**Outward shift of the neighbours, defect formation energy, maximum shift of a host atom and gap between filled and empty levels across point defects in crystals that contain calcium**

For 9 point defects in crystals that contain calcium I calculated the outward shift of the neighbours, defect formation energy, maximum shift of a host atom and gap between filled and empty levels with PBE, using VASP. The results are in the table below.

| crystal | crystal structure | defect | mean outward shift of neighbours (Å) | defect formation energy (eV) | max. shift of a host atom (Å) | gap between filled and empty levels (eV) |
|---|---|---|---|---|---|---|
| CaLaAlO4 | I4mm | O vacancy (next to 2 Al), cell of 34 atoms | 0.0 | 6.14 | 0.07 | 0.93 |
| Ca3PbF8 | Pm-3m | F vacancy, cell of 23 atoms | 0.0 | 5.71 | 0.32 | 0.70 |
| Ca3PCl3 | Pm-3m | Cl vacancy, cell of 27 atoms | 0.0 | 4.44 | 0.01 | 0.55 |
| CaMgAsBr | Pmm2 | Mg vacancy, cell of 31 atoms | 0.4 | 2.57 | 0.37 | 0.24 |
| CaPtO3 | Cmcm | O vacancy (4-fold site), cell of 29 atoms | −0.1 | 2.66 | 0.16 | 0.21 |
| CaAgP | P-62m | P vacancy (next to 6 Ag and 3 Ca), cell of 26 atoms | −0.1 | 2.02 | 0.09 | 0.00 |
| CaGa2P2 | P6_3/mmc | Ga-on-P antisite, cell of 30 atoms | 0.1 | 2.02 | 0.14 | 0.00 |
| Ca3PI3 | Pm-3m | P vacancy, cell of 27 atoms | 0.3 | 3.13 | 0.29 | 0.00 |
| Ca3Ag3AsP2 | P-6 | P vacancy (next to 3 Ag and 6 Ca), cell of 26 atoms | 0.0 | 3.20 | 0.05 | 0.00 |

The 5 crystals that contain phosphorus have a mean gap between filled and empty levels of 0.11 eV. The others average 0.52 eV. Where the defect formation energy is higher, the gap between filled and empty levels is usually larger too. One case against the trend: for the P vacancy in Ca3Ag3AsP2 the defect formation energy is 3.20 eV and the gap between filled and empty levels is 0.00 eV, for the Mg vacancy in CaMgAsBr the defect formation energy is 2.57 eV and the gap between filled and empty levels is 0.24 eV. The higher defect formation energy here comes with the smaller gap between filled and empty levels.

For the defects, I used the neutral state and the pure elements as the source and sink of atoms.